# Calculated mean nearest-neighbour distance, surface energy and band gap of films with (100) faces that contain indium

We calculated the mean nearest-neighbour distance, surface energy and band gap of 6 films with (100) faces that contain indium with PBEsol, using CP2K, and collected the results in this table.

```json
[
  {"crystal": "InTlTe2(100)", "crystal structure": "I4/mcm", "film": "12.6 Å", "mean nearest-neighbour distance (Å)": 3.01, "surface energy (J/m²)": 0.20, "band gap (eV)": 0.66},
  {"crystal": "In3Sb2As(100)", "crystal structure": "I-4m2", "film": "4.5 Å", "mean nearest-neighbour distance (Å)": 2.72, "surface energy (J/m²)": 0.38, "band gap (eV)": 0.83},
  {"crystal": "GaIn2SbAs2(100)", "crystal structure": "Imm2", "film": "8.8 Å", "mean nearest-neighbour distance (Å)": 2.57, "surface energy (J/m²)": 0.51, "band gap (eV)": 0.88},
  {"crystal": "In(100)", "crystal structure": "I4/mmm", "film": "13.4 Å", "mean nearest-neighbour distance (Å)": 3.24, "surface energy (J/m²)": 0.54, "band gap (eV)": 0.00},
  {"crystal": "Al3In(100)", "crystal structure": "I4/mmm", "film": "8.4 Å", "mean nearest-neighbour distance (Å)": 2.96, "surface energy (J/m²)": 0.78, "band gap (eV)": 0.00},
  {"crystal": "La2InNi2(100)", "crystal structure": "P4/mbm", "film": "7.5 Å", "mean nearest-neighbour distance (Å)": 2.61, "surface energy (J/m²)": 1.22, "band gap (eV)": 0.00}
]
```

There is a general tendency here: the band gap is mostly smaller where the surface energy is higher. GaIn2SbAs2(100) and InTlTe2(100) go against the trend. With 0.51 J/m² against 0.20 J/m², GaIn2SbAs2(100) has the higher surface energy, yet its band gap of 0.88 eV is larger than the 0.66 eV of InTlTe2(100). La2InNi2(100) comes out on top for surface energy with 1.22 J/m², while InTlTe2(100) sits at the bottom with 0.20 J/m².